### Crystals that contain nitrogen compared by minimum direct gaps

Given: the minimum direct gaps of 8 crystals that contain nitrogen, as calculated with RPBE in Elk 10.4.9. Before these calculations, the crystal structures were relaxed with PBE. The mean atomic mass follows directly from the formula and is not a calculated value.

| crystal | minimum direct gap (eV) | mean atomic mass (u) |
|---|---|---|
| AlN (wurtzite) | 4.03 | 20.49 |
| ScGaN2 (P-4m2) | 2.70 | 35.67 |
| GaAlN2 (P-4m2) | 2.70 | 31.18 |
| Al2InN3 (Immm) | 2.51 | 35.13 |
| YGaN2 (P-4m2) | 1.75 | 46.66 |
| Sc2InN3 (Immm) | 1.69 | 41.13 |
| Y2InN3 (Immm) | 1.57 | 55.78 |
| Y2ScAlN4 (R-3m) | 1.36 | 38.22 |

As a tendency, the minimum direct gap is smaller where the mean atomic mass is higher. Compare YGaN2 and Y2ScAlN4: YGaN2 has the higher mean atomic mass (46.66 u, 38.22 u), but the larger minimum direct gap (1.75 eV, 1.36 eV).